### Crystals that contain cadmium: minimum direct gap, effective electron mass and mean nearest-neighbour distance

For 7 crystals that contain cadmium, minimum direct gap, effective electron mass and mean nearest-neighbour distance were computed at the PBEsol+D3(BJ) level using GPAW and are summarized in the table.

```json
[
  {"crystal": "Zn2CdSeS2", "structure": "P3m1", "minimum direct gap (eV)": 1.326, "electron mass (mₑ)": 0.1, "mean nearest-neighbour distance (Å)": 2.342},
  {"crystal": "BeCdSeS", "structure": "P3m1", "minimum direct gap (eV)": 1.011, "electron mass (mₑ)": 0.2, "mean nearest-neighbour distance (Å)": 2.261},
  {"crystal": "Li2CdGeO4", "structure": "C2/m", "minimum direct gap (eV)": 2.225, "electron mass (mₑ)": 0.4, "mean nearest-neighbour distance (Å)": 1.979},
  {"crystal": "CdF2", "structure": "fluorite", "minimum direct gap (eV)": 3.405, "electron mass (mₑ)": 0.4, "mean nearest-neighbour distance (Å)": 2.316},
  {"crystal": "RbCdF3", "structure": "cubic perovskite", "minimum direct gap (eV)": 4.820, "electron mass (mₑ)": 0.4, "mean nearest-neighbour distance (Å)": 2.368},
  {"crystal": "KCdF3", "structure": "cubic perovskite", "minimum direct gap (eV)": 4.895, "electron mass (mₑ)": 0.4, "mean nearest-neighbour distance (Å)": 2.355},
  {"crystal": "NaCdF3", "structure": "cubic perovskite", "minimum direct gap (eV)": 4.556, "electron mass (mₑ)": 0.5, "mean nearest-neighbour distance (Å)": 2.342}
]
```

The minimum direct gap ranges from 1.011 eV for BeCdSeS to 4.895 eV for KCdF3. In most cases the mean nearest-neighbour distance is larger where the minimum direct gap is larger. Compared with Zn2CdSeS2, CdF2 has a larger minimum direct gap (3.405 eV against 1.326 eV), while its mean nearest-neighbour distance is smaller (2.316 Å against 2.342 Å).